Using the unnamed code at the PBEsol level, we calculated the density of states near the Fermi level, distance to the site's neighbours and change in volume per atom of 9 point defects in crystals that contain osmium. The results are tabulated below.

\begin{tabular}{lrrrrr}
\hline
crystal & crystal structure & defect & DOS within 0.4 eV of the Fermi level (states/eV per atom) & mean distance to neighbours (Å) & change in volume (\%) \\
\hline
ScOs2 & P6\_3/mmc & Ti-doped, cell of 36 atoms & 0.91 & 3.038 & -0.45 \\
ThOs2B2 & Fddd & La-doped, cell of 30 atoms & 0.34 & 3.015 & 0.24 \\
Os & hcp & 2.78\% Ag, +1.5\% biaxial strain in the (0001) plane & 0.59 & 2.770 & 0.29 \\
OsMo3 & Pm-3n & Ru-doped, cell of 32 atoms & 0.97 & 2.762 & -0.09 \\
ThOs2Si2 & I4/mmm & Co-doped, cell of 25 atoms & 0.49 & 2.341 & -0.97 \\
LuOs3B2 & P6/mmm & Pt-doped, cell of 36 atoms & 0.53 & 2.212 & 0.27 \\
LiOsO3 & R-3c & Na-doped, cell of 40 atoms & 0.54 & 2.125 & 1.48 \\
Li2NbOsO6 & R-3 & Te-doped, cell of 40 atoms & 0.26 & 1.934 & 0.11 \\
CsOs2O6 & Fd-3m & H-doped, cell of 36 atoms & 0.54 & 1.877 & -0.44 \\
\hline
\end{tabular}

No clear trend links the distance to the site's neighbours to the change in volume per atom across this set. Of the crystals listed, Na-doped LiOsO3 has the largest change in volume per atom (1.48 %) and Co-doped ThOs2Si2 the smallest (-0.97 %).